### Calculated density of states near the Fermi level and degree of spin polarisation near the Fermi level of crystals of three elements

Listed below are the density of states near the Fermi level and degree of spin polarisation near the Fermi level of 14 crystals of three elements, each computed at the PBEsol level with GPAW.

<table>
<tr><th>crystal</th><th>DOS within 0.2 eV of the Fermi level (states/eV per atom)</th><th>degree of spin polarisation (%)</th></tr>
<tr><td>Co3Ni2Ru3 (Pmm2)</td><td>1.3</td><td>2.84</td></tr>
<tr><td>MnRh2Si (Heusler)</td><td>0.5</td><td>5.16</td></tr>
<tr><td>Mn2CoIr (C2/m)</td><td>1.5</td><td>9.51</td></tr>
<tr><td>VSi4C5 (P3m1)</td><td>0.2</td><td>10.71</td></tr>
<tr><td>Al2FeB6 (C2/m)</td><td>0.2</td><td>12.35</td></tr>
<tr><td>Ni2CuIr3 (P3m1)</td><td>1.3</td><td>14.40</td></tr>
<tr><td>Zn2CrAu (P4/mmm)</td><td>0.5</td><td>14.59</td></tr>
<tr><td>AlCoCu (Imma)</td><td>0.6</td><td>27.79</td></tr>
<tr><td>Fe2PI (R-3m)</td><td>1.0</td><td>41.54</td></tr>
<tr><td>YTiO3 (P6_3/mmc)</td><td>0.5</td><td>43.91</td></tr>
<tr><td>RbMnP (P4/nmm)</td><td>0.8</td><td>50.22</td></tr>
<tr><td>Fe3Co2Pt (P4/mmm)</td><td>0.7</td><td>51.81</td></tr>
<tr><td>VAsF (Cmmm)</td><td>0.7</td><td>57.29</td></tr>
<tr><td>Mg4VN4 (P-43m)</td><td>0.3</td><td>99.32</td></tr>
</table>

In this set of crystals, the density of states near the Fermi level varied without any apparent dependence on the degree of spin polarisation near the Fermi level. With 14.40 % and 14.59 %, Ni2CuIr3 and Zn2CrAu hardly differed in degree of spin polarisation near the Fermi level. Their density of states near the Fermi level, however, was 1.3 states/eV per atom and 0.5 states/eV per atom. Averaged over the 3 crystals that contain vanadium, the degree of spin polarisation near the Fermi level was 55.77 %, whereas the average over the rest was 24.92 %.